For each of 10 films that contain aluminium, the table gives surface energy, work function and density of states near the Fermi level. These are PBEsol results obtained with GPAW.

```
crystal            crystal structure    film  surface energy (J/m²)  work function (eV)  DOS within 0.2 eV of the Fermi level (states/eV per atom)
TiAl3(100)                    I4/mmm   9.5 Å                  1.987                 4.4                                                       0.70
Al2Ga2PdGe(11-20)                R3m   6.4 Å                  0.940                 4.4                                                       0.40
TiAl5AgW2(010)                  Fmm2  20.2 Å                  1.839                 4.5                                                       0.71
Al3Cu4(100)                     C2/m   8.4 Å                  1.532                 4.5                                                       0.32
NbAlRu2(110)                 Heusler   8.7 Å                  2.797                 4.6                                                       0.59
Al2CuPt(100)                    P2_1   4.7 Å                  1.261                 4.6                                                       0.34
Al3NiRu(110)                    I4mm   8.6 Å                  1.758                 4.7                                                       0.44
TaAlOs2(110)                 Heusler   4.4 Å                  2.923                 4.7                                                       0.91
AlNi(110)                  CsCl type  22.3 Å                  1.788                 4.9                                                       0.44
Al3CoNiPt(010)                  Amm2   8.2 Å                  1.643                 4.9                                                       0.45
```

The highest density of states near the Fermi level belongs to TaAlOs2(110), at 0.91 states/eV per atom. The lowest belongs to Al3Cu4(100), at 0.32 states/eV per atom. In most cases, the higher the density of states near the Fermi level, the higher the surface energy. Al2Ga2PdGe(11-20) and Al3Cu4(100) depart from this. The density of states near the Fermi level of Al2Ga2PdGe(11-20) is higher (0.40 states/eV per atom against 0.32 states/eV per atom), but its surface energy is lower (0.940 J/m² against 1.532 J/m²). Likewise, TiAl5AgW2(010) has a higher density of states near the Fermi level than NbAlRu2(110) (0.71 states/eV per atom against 0.59 states/eV per atom) and still a lower surface energy (1.839 J/m² against 2.797 J/m²).